Maximum atomic spin moment and defect formation energy for a set of scandium vacancies

Here you find 10 scandium vacancies with their maximum atomic spin moment and defect formation energy, all calculated with PBEsol using GPAW.

| crystal | crystal structure | defect | max. spin moment of an atom (μB) | defect formation energy (eV) |
|---|---|---|---|---|
| ScHfFe4 | F-43m | Sc vacancy, cell of 23 atoms | 1.693 | 3.51 |
| ScZnInO4 | R3m | Sc vacancy, cell of 27 atoms | 0.312 | 12.37 |
| MgSc2O4 | spinel | Sc vacancy, cell of 27 atoms | 0.285 | 13.45 |
| ScInO3 | R32 | Sc vacancy, cell of 39 atoms | 0.249 | 13.80 |
| ScAl3O6 | P-3m1 | Sc vacancy, cell of 39 atoms | 0.233 | 13.73 |
| ScAlTeC | R3m | Sc vacancy, cell of 27 atoms | 0.174 | 6.03 |
| LaLuSc2Se6 | P3m1 | Sc vacancy (site 2 of 2), cell of 29 atoms | 0.066 | 5.80 |
| YSc3InN5 | Cm | Sc vacancy (site 2 of 3), cell of 29 atoms | 0.061 | 9.49 |
| ScAl2InN4 | P2/m | Sc vacancy, cell of 31 atoms | 0.052 | 8.32 |
| ScInN2 | R-3m | Sc vacancy, −2% biaxial strain in the (0001) plane, cell of 27 atoms | 0.037 | 8.97 |

No crystal in the table has a maximum atomic spin moment above that of the Sc vacancy in ScHfFe4 (1.693 μB) or below that of the Sc vacancy in ScInN2 (0.037 μB). Sorting the table by maximum atomic spin moment does not bring the defect formation energy values into any recognizable order. Each defect is neutral, and its energy counts atoms as exchanged with the pure elements.